Band gap, mean nearest-neighbour distance and effective hole mass of crystals that contain germanium

The following table collects band gap, mean nearest-neighbour distance and effective hole mass for 8 crystals that contain germanium. These are calculated values, obtained with r2SCAN+rVV10 using VASP.

```
crystal       structure  band gap (eV)  mean nearest-neighbour distance (Å)  hole mass (mₑ)
GeBiSb3Te7         P3m1          0.435                               3.0211           0.089
GeSb2Te3Se           Pm          0.326                               2.8990           0.140
Si3Ge             P-4m2          0.506                               2.3670           0.194
Si11Ge3            Imm2          0.628                               2.3666           0.199
GeSn3Se4         Cmc2_1          0.964                               2.6554           0.425
GeBi2Se4            R3m          0.341                               2.8180           0.459
GeSnO2             P4mm          0.677                               2.1096           1.099
Ge2Sb4Te5Se3         Cm          0.468                               2.8960           1.967
```

Crystals with a larger band gap tend to have a smaller mean nearest-neighbour distance. An exception is GeSn3Se4. Its band gap (0.964 eV) is larger than that of Si11Ge3 (0.628 eV), while its mean nearest-neighbour distance (2.6554 Å) is larger than that of Si11Ge3 (2.3666 Å).